The table below lists the longitudinal speed of sound, effective hole mass and Poisson's ratio of 9 crystals that contain tellurium, all calculated with LDA in the unnamed code.

```json
[
  {"crystal": "TeSO6", "structure": "R-3", "longitudinal speed of sound (km/s)": 7.827, "hole mass (mₑ)": 2.199, "Poisson's ratio": 0.128},
  {"crystal": "Mg5CdTe6", "structure": "C2", "longitudinal speed of sound (km/s)": 4.026, "hole mass (mₑ)": 0.472, "Poisson's ratio": 0.279},
  {"crystal": "Mg6TeSe3S2", "structure": "P3m1", "longitudinal speed of sound (km/s)": 4.723, "hole mass (mₑ)": 0.472, "Poisson's ratio": 0.366},
  {"crystal": "Zn6TeSe3S2", "structure": "P3m1", "longitudinal speed of sound (km/s)": 4.604, "hole mass (mₑ)": 0.259, "Poisson's ratio": 0.311},
  {"crystal": "Zn4TeSe2S", "structure": "I-42m", "longitudinal speed of sound (km/s)": 4.519, "hole mass (mₑ)": 0.255, "Poisson's ratio": 0.307},
  {"crystal": "Zn5CdTe6", "structure": "C222", "longitudinal speed of sound (km/s)": 3.825, "hole mass (mₑ)": 0.231, "Poisson's ratio": 0.293},
  {"crystal": "Mg2ZnCd2HgTe6", "structure": "C2", "longitudinal speed of sound (km/s)": 3.378, "hole mass (mₑ)": 0.195, "Poisson's ratio": 0.347},
  {"crystal": "Zn2Cd4Te4SeS", "structure": "C2", "longitudinal speed of sound (km/s)": 3.642, "hole mass (mₑ)": 0.139, "Poisson's ratio": 0.348},
  {"crystal": "ZnCd2Te2Se", "structure": "Imm2", "longitudinal speed of sound (km/s)": 3.579, "hole mass (mₑ)": 0.128, "Poisson's ratio": 0.345}
]
```

- The effective hole mass spans from 0.128 mₑ for ZnCd2Te2Se up to 2.199 mₑ for TeSO6.
- As a rule of thumb for this set, the larger the effective hole mass, the higher the longitudinal speed of sound, with some exceptions.
- One exception is Mg5CdTe6. Its effective hole mass is larger than that of Zn6TeSe3S2 (0.472 mₑ against 0.259 mₑ), yet its longitudinal speed of sound is lower (4.026 km/s against 4.604 km/s).
- Averaged over the 6 crystals that contain zinc, the effective hole mass is 0.201 mₑ. For the remaining crystals it is 1.048 mₑ.